## Computed minimum optical phonon frequency, effective electron mass, minimum direct gap and maximum zone-centre phonon frequency without LO shift of selected crystals of four elements

The calculations used PBEsol as implemented in VASP. They were carried out for 12 crystals of four elements. The table gives the resulting minimum optical phonon frequency, effective electron mass, minimum direct gap and maximum zone-centre phonon frequency without LO shift.

```
crystal     structure  min. optical phonon at Γ (cm⁻¹)  electron mass (mₑ)  minimum direct gap (eV)  max. phonon at Γ, no LO shift (cm⁻¹)
Zn2HgSe2S        Imm2                               32                0.05                      0.4                                   274
Al2GaInSb4       Pmm2                               41                0.12                      0.5                                   316
Mg2CdSeS2      Cmc2_1                               50                0.21                      2.3                                   343
AlGa2In3P6         Pm                               54                0.10                      1.1                                   430
Al2Ga2SbP3         Pm                               64                0.15                      0.5                                   432
LiZnAgS2        I-4m2                              -57                0.11                      0.8                                   462
CsNaNiF6        F-43m                              -82                3.35                      1.7                                   634
Ba2AlSbO6      P4/mmm                              110                0.23                      0.8                                   697
Ba3HfTi2O9     P4/mmm                             -257                0.62                      1.9                                   704
CaAlInO4          R3m                               87                0.32                      2.4                                   705
Y2AlInN4         P3m1                               66                0.17                      1.1                                   743
Na2MoSnO6         R-3                               67                0.78                      2.5                                   864
```

Sorted by effective electron mass, the table starts with Zn2HgSe2S at 0.05 mₑ. It ends with CsNaNiF6 at 3.35 mₑ. The table shows a tendency. A larger minimum direct gap usually comes with a larger effective electron mass. An exception appears with AlGa2In3P6 and Al2Ga2SbP3. With 1.1 eV, AlGa2In3P6 has the larger minimum direct gap, while Al2Ga2SbP3 has 0.5 eV. The effective electron mass of AlGa2In3P6, 0.10 mₑ, is smaller than the 0.15 mₑ of Al2Ga2SbP3. A further counterexample is CaAlInO4 compared with CsNaNiF6. The minimum direct gap of CaAlInO4 is 2.4 eV. The minimum direct gap of CsNaNiF6 is 1.7 eV. Even so, the effective electron mass of CaAlInO4 is smaller: 0.32 mₑ for CaAlInO4 against 3.35 mₑ for CsNaNiF6.

The phonon table lists imaginary frequencies as negative numbers. Each such entry shows that the structure is not stable in this form.